The net spin moment per atom and density of states near the Fermi level shown here for 7 films that contain nickel were not measured but calculated, with PBEsol as implemented in FLEUR. The calculations used structures that had previously been relaxed with PBE.

```
crystal        crystal structure                    film  net moment per atom (μB)  DOS within 0.2 eV of the Fermi level (states/eV per atom)
Ni2CuPt(110)                   –  8 Å, Cu at the surface                      0.40                                                      1.542
MnNi(110)              CsCl type                   6.2 Å                      2.21                                                      0.721
NiPt(110)                 P4/mmm                  15.4 Å                      0.56                                                      1.579
Fe2Ni2Pt(100)                  –  7 Å, Pt at the surface                      1.49                                                      1.113
Fe2Ni(001)                I4/mmm                  22.2 Å                      1.95                                                      0.892
Ni2Pt(100)                  Immm                   5.3 Å                      0.66                                                      1.954
FeNi(101)                 P4/mmm                  10.3 Å                      1.68                                                      0.903
```

Among these crystals, Ni2CuPt(110) had the smallest net spin moment per atom (0.40 μB) and MnNi(110) the largest (2.21 μB). A tendency was apparent for the net spin moment per atom to be smaller in crystals whose density of states near the Fermi level was higher.

This did not hold for Ni2Pt(100) and Ni2CuPt(110). The density of states near the Fermi level of Ni2Pt(100), 1.954 states/eV per atom, exceeded that of Ni2CuPt(110), 1.542 states/eV per atom, but the net spin moment per atom of Ni2Pt(100) was larger, at 0.66 μB against 0.40 μB. A mean net spin moment per atom of 0.78 μB was found for the 4 crystals that contain platinum, and one of 1.95 μB for the rest.